**Table of maximum atomic spin moment and gap between filled and empty levels for point defects in crystals that contain hafnium**

This table gives calculated maximum atomic spin moment and gap between filled and empty levels for 11 point defects in crystals that contain hafnium. The calculations used HSE06 and were run in VASP. For the relaxation of the structures, which was done first, PBE was used.

```
crystal    crystal structure                                                                defect  max. spin moment of an atom (μB)  gap between filled and empty levels (eV)
Li6Hf2O7                C2/c                                             V-doped, cell of 30 atoms                             0.975                                     3.036
Hf3Si3N8                  R3                                                               12.5% C                             0.394                                     1.832
HfTiPb2O6               Pmm2                                                              8.33% Cl                             0.851                                     1.459
HfGeO4                I4_1/a                                            Sb-doped, cell of 24 atoms                             0.262                                     1.063
HfSn3O8                 Pmmm                            Sn vacancy (site 1 of 3), cell of 23 atoms                             0.592                                     0.786
HfS2                       –                                      I-doped, sheet, cell of 36 atoms                             0.059                                     0.069
Zr3HfO8                P-4m2                                                               16.7% Y                             0.128                                     0.000
HfO2                P4_2/nmc  La-doped, +0.75% biaxial strain in the (001) plane, cell of 24 atoms                             0.137                                     0.000
Hf3GeO8                P-43m                                      F interstitial, cell of 25 atoms                             0.115                                     0.000
HfSiO4                 F-43m                                            In-doped, cell of 24 atoms                             0.102                                     0.000
HfSiC2                  P3m1                                                              12.5% Ga                             0.140                                     0.000
```

In most cases, a crystal with a larger gap between filled and empty levels than another also has the larger maximum atomic spin moment of the two. Against this tendency, the maximum atomic spin moment of I-doped HfS2 is smaller than that of Zr3HfO8 with 16.7% Y, 0.059 μB as opposed to 0.128 μB, even though I-doped HfS2 has the larger gap between filled and empty levels of the two (0.069 eV as opposed to 0.000 eV).